# Band gaps of crystals that contain titanium: Calculated Values

Calculated with LDA+U in Quantum ESPRESSO 7.5, the band gaps of 10 crystals that contain titanium are collected in the table below. The geometries used here were relaxed with r2SCAN in an earlier step. Of the quantities shown, the mean atomic mass is the one set by the formula alone.

```
crystal     structure  mean atomic mass (u)  band gap (eV)
SrCaTi2O6       Fm-3m                    32            2.1
ZrTiO4           C2/m                    34            2.9
SrCaZrTiO6      F-43m                    36            2.6
BaCaTi2O6        Amm2                    37            2.3
BaSrTi2O6          Cm                    42            2.3
ZrTiS4           C2/m                    45            0.4
Rb2TiCl6        Fm-3m                    48            2.4
BaTi2PbO6        Amm2                    54            2.6
HfTi2Pb3O9       Pmm2                    69            2.4
HfTiPb2O6       Fm-3m                    74            2.5
```

In this table, the band gap and the mean atomic mass show no clear relation. Of all entries, ZrTiO4 reaches the largest band gap (2.9 eV) and ZrTiS4 the smallest (0.4 eV).